### Films with (010) faces: surface energy and minimum direct gap

Each row holds one of 13 films with (010) faces, together with its surface energy and minimum direct gap. The values come from PBEsol calculations run in Quantum ESPRESSO 7.5.

```
crystal             crystal structure    film  surface energy (J/m²)  minimum direct gap (eV)
Li4TaAlO6(010)                   Amm2   5.2 Å                  0.529                      3.3
BaSnO2(010)                    P2_1/c  10.9 Å                  0.273                      1.9
Al6SbAs3P2(010)                    Cm  12.1 Å                  0.899                      1.1
Mg5ZnO6(010)                     Cmmm  19.0 Å                  0.977                      3.5
BaSeO3(010)                    P2_1/m  11.3 Å                  0.494                      3.5
SnSiO4(010)                        Pc   5.3 Å                  0.609                      2.8
ZnCd2Te3(010)                    Imm2   6.7 Å                  0.308                      1.5
Al3Ga3Sb2As3P(010)                 Cm  12.3 Å                  0.653                      1.1
LaTaO4(010)                    Cmc2_1  22.0 Å                  0.754                      3.4
Hg4TeSeS2(010)                     Cm  10.8 Å                  0.161                      0.4
ScIn2Cu3O6(010)                  C2/m   4.9 Å                  1.015                      0.8
Pb5Te2Se2S(010)                   R3m   4.4 Å                  0.265                      1.5
MgZnO2(010)                      C2/m   4.5 Å                  2.046                      0.2
```

Of the entries, 8 contain oxygen. Their mean minimum direct gap is 2.4 eV, while the remaining crystals average 1.1 eV. Sorting the entries by surface energy does not put them in any recognisable order of minimum direct gap.